# Calculated Fermi velocity and density of states near the Fermi level of crystals of the WC type

Calculations with optB88-vdW in SIESTA 5.4.2 have given us the Fermi velocity and density of states near the Fermi level of 6 crystals of the WC type, which are set out in the table below. Structural relaxation had already been carried out with PBEsol before these values were calculated.

```
crystal  mean Fermi velocity (×10⁵ m/s)  DOS within 0.2 eV of the Fermi level (states/eV per atom)
NbCo                                3.2                                                       1.33
TaCo                                2.8                                                       1.42
CrC                                 3.8                                                       0.31
MnCo                                3.2                                                       1.28
FeNi                                3.2                                                       0.93
TiCo                                2.2                                                       1.33
```

The density of states near the Fermi level ranges from 0.31 states/eV per atom for CrC up to 1.42 states/eV per atom for TaCo. In most cases, the crystals whose density of states near the Fermi level is higher are those whose Fermi velocity is lower. The comparison between TaCo and TiCo runs the other way. Although the density of states near the Fermi level of TaCo is higher, at 1.42 states/eV per atom against 1.33 states/eV per atom, its Fermi velocity is higher, at 2.8 ×10⁵ m/s against 2.2 ×10⁵ m/s.